**Films with (110) faces, calculated ionisation energy and minimum direct gap**

Below are the ionisation energy and minimum direct gap of 9 films with (110) faces. The values come from PBE calculations done in SIESTA 5.4.2, not from measurement.

```
crystal       crystal structure              film  ionisation energy (eV)  minimum direct gap (eV)
Na2S(110)          antifluorite             7.0 Å                    4.08                      2.2
GaP(110)            zinc blende            11.7 Å                    5.17                      1.8
YScInN3(110)               I4mm             7.1 Å                    3.51                      0.8
SrCl2(110)             fluorite            12.2 Å                    5.96                      4.8
SiSn(110)           zinc blende  12.7 Å, H-capped                    4.50                      1.1
InP(110)            zinc blende            16.8 Å                    5.10                      1.0
HfTiO4(110)            I4_1/amd             9.6 Å                    7.27                      3.1
AlP(110)            zinc blende            15.6 Å                    5.49                      1.6
AgGaS2(110)               I-42d             8.2 Å                    5.92                      1.8
```

The highest ionisation energy belongs to HfTiO4(110), at 7.27 eV. The lowest belongs to YScInN3(110), at 3.51 eV. In most cases, the crystal with the higher ionisation energy also has the larger minimum direct gap. Compare AlP(110) and Na2S(110): AlP(110) has a higher ionisation energy, 5.49 eV against 4.08 eV, and still its minimum direct gap of 1.6 eV is smaller than the 2.2 eV of Na2S(110).